**Table of maximum atomic spin moment and degree of spin polarisation near the Fermi level: crystals of space group C2**

The table lists 10 crystals of space group C2 with their maximum atomic spin moment and degree of spin polarisation near the Fermi level, all calculated with PBEsol in GPAW.

| crystal | max. spin moment of an atom (μB) | degree of spin polarisation (%) |
|---|---|---|
| Fe5Ni3 | 2.5 | 25.4 |
| Fe2NCl | 1.6 | 40.3 |
| MnCrP8 | 0.9 | 50.5 |
| Ga2NiSe2S2 | 1.0 | 60.0 |
| FeNi2Pd2Pt | 3.0 | 60.2 |
| CoCu | 1.7 | 61.7 |
| Co4Ag | 1.7 | 66.9 |
| Co3NiCu4 | 1.6 | 67.6 |
| CoNiCu | 1.7 | 72.1 |
| HfV2O6 | 0.9 | 86.5 |

Averaged over the 3 crystals that contain iron, the maximum atomic spin moment is 2.4 μB. Over the rest it is 1.4 μB. The degrees of spin polarisation near the Fermi level do not follow the maximum atomic spin moments in any clear way in these data.